Films that contain selenium and their calculated electron affinity, ionisation energy and minimum direct gap

Calculated values of the electron affinity, ionisation energy and minimum direct gap are reported for 8 films that contain selenium. GPAW 26.7.0 was used throughout, with HSE06@PBE as the method. Prior to these calculations, all structures were relaxed at the PBE level.

```
crystal,crystal structure,film,electron affinity (eV),ionisation energy (eV),minimum direct gap (eV)
Mg3Se2S(11-20),P3m1,4.2 Å,3.04,7.1,4.2
ZrHfSeO3(010),–,"10 Å, Se at the surface",3.88,7.0,3.4
LaSeBr(010),Pnma,9.0 Å,3.49,6.9,3.4
ZnCdSe2(11-20),P3m1,6.3 Å,3.79,6.5,2.7
MgCd2Se3(10-10),P6_3mc,7.5 Å,4.03,6.4,2.4
MgCdSe2(10-10),P6_3mc,11.2 Å,4.35,6.3,2.0
ZnSe2(110),Pa-3,9.0 Å,4.07,5.8,1.8
BaAg2SnSe4(001),I222,12.9 Å,4.04,5.5,1.4
```

On the whole, crystals with a higher ionisation energy are found to have a larger minimum direct gap. Of all entries, Mg3Se2S(11-20) shows the largest minimum direct gap (4.2 eV) and BaAg2SnSe4(001) the smallest (1.4 eV).